**Results for point defects in crystals that contain carbon: distance to the site's neighbours and change in volume per atom**

The table lists distance to the site's neighbours and change in volume per atom for 7 point defects in crystals that contain carbon, calculated with PET-MAD-S 1.6 in UPET 0.3.1.

| crystal | crystal structure | defect | mean distance to neighbours (Å) | change in volume (%) |
|---|---|---|---|---|
| C | diamond | N-doped, cell of 54 atoms | 1.56 | 0.02 |
| SiC | R3m | 14.3% N | 1.89 | -1.16 |
| V2AlC | P6_3/mmc | B-doped, cell of 32 atoms | 2.04 | 0.64 |
| Ta2NbC3 | Immm | Ti-doped, cell of 30 atoms | 2.21 | -0.73 |
| Zr3VC4 | Pm-3m | Mo-doped, cell of 32 atoms | 2.34 | 0.08 |
| Si3GeC2 | C222 | Sn-doped, cell of 24 atoms | 2.40 | 2.22 |
| Ag2CO3 | P2_1/m | Pb-doped, cell of 36 atoms | 2.43 | 2.43 |

Change in volume per atom ranges from -1.16 % for SiC with 14.3% N to 2.43 % for Pb-doped Ag2CO3. In general, where the distance to the site's neighbours is larger, the change in volume per atom is larger too. The tendency does not hold for SiC with 14.3% N compared with N-doped C. Although the distance to the site's neighbours of SiC with 14.3% N is larger (1.89 Å against 1.56 Å), its change in volume per atom, -1.16 %, is smaller than the 0.02 % of N-doped C.